We calculated band gap, electron affinity and ionisation energy for 13 films that contain phosphorus with vdW-DF-C09, running SIESTA 5.4.2. The values follow. The structures used here had been relaxed with PBEsol.

```
crystal            crystal structure                    film  band gap (eV)  electron affinity (eV)  ionisation energy (eV)
Bi4PClO4(010)                   C2/m                   3.8 Å          0.885                   3.350                     4.2
Ga3SbP2(11-20)                  P3m1                   8.0 Å          0.875                   3.989                     4.9
GaIn2AsP2(010)                  Imm2                  12.3 Å          1.009                   3.868                     4.9
Ga2AsP(110)                        –  8 Å, As at the surface          0.978                   4.026                     5.0
CdSnP2(11-20)                    R3m                   8.3 Å          0.566                   4.485                     5.1
Ga3AsP2(100)                   I-4m2                   7.8 Å          1.046                   4.049                     5.1
GaP(110)                 zinc blende                   9.6 Å          0.885                   4.322                     5.2
AlGa3AsP3(11-20)                 R3m                   9.7 Å          0.852                   4.369                     5.2
Ga2PN(11-20)                    P3m1                   5.3 Å          1.057                   4.287                     5.3
InBAsP(11-20)                   P3m1                   3.7 Å          1.077                   4.292                     5.4
AlB3PN3(010)                      Cm                   5.6 Å          1.646                   3.738                     5.4
Al3Ga2AsP4(11-20)                R3m                   7.8 Å          1.188                   4.218                     5.4
Al2Ga2P3Cl3(100)                  C2                  20.5 Å          1.243                   4.258                     5.5
```

As a rule, though not in every case, the crystals with a larger band gap also have a higher ionisation energy. The tendency fails for GaIn2AsP2(010) and AlGa3AsP3(11-20): band gap 1.009 eV against 0.852 eV, ionisation energy 4.9 eV against 5.2 eV. The crystal with the larger band gap, GaIn2AsP2(010), has the lower ionisation energy. AlB3PN3(010) has the largest band gap in the table, 1.646 eV. The smallest belongs to CdSnP2(11-20), with 0.566 eV.